Maximum gap near the Fermi level and maximum atomic spin moment computed for point defects in crystals that contain titanium

Calculations with LAK in VASP 6.6.1 give the maximum gap near the Fermi level and maximum atomic spin moment of the 6 point defects in crystals that contain titanium shown in the table. The geometries used here come from an earlier relaxation with r2SCAN.

| crystal | crystal structure | defect | max. gap near the Fermi level (eV) | max. spin moment of an atom (μB) |
|---|---|---|---|---|
| MgTiO3 | R3c | Ta-doped, cell of 40 atoms | 3.952 | 0.2 |
| BaTiB2O6 | R-3 | Sb-doped, cell of 40 atoms | 2.503 | 0.3 |
| Ba2TiSnO6 | Fm-3m | 4.17% P | 1.744 | 0.3 |
| TiCd2SnO6 | R3 | Cd vacancy (site 1 of 2), cell of 39 atoms | 2.868 | 0.4 |
| Ti3SnO8 | Immm | 12.5% N | 1.322 | 0.6 |
| Ti2GaCuO6 | R3 | Pd-doped, cell of 40 atoms | 0.540 | 0.9 |

The maximum gap near the Fermi level is largest for Ta-doped MgTiO3 and smallest for Pd-doped Ti2GaCuO6, at 3.952 eV and 0.540 eV respectively. As a rule, though not without exception, a crystal with a larger maximum gap near the Fermi level has a smaller maximum atomic spin moment. The trend does not hold for every pair. The Cd vacancy in TiCd2SnO6 has the larger maximum gap near the Fermi level (2.868 eV against 1.744 eV), yet its maximum atomic spin moment is larger than that of Ba2TiSnO6 with 4.17% P (0.4 μB against 0.3 μB).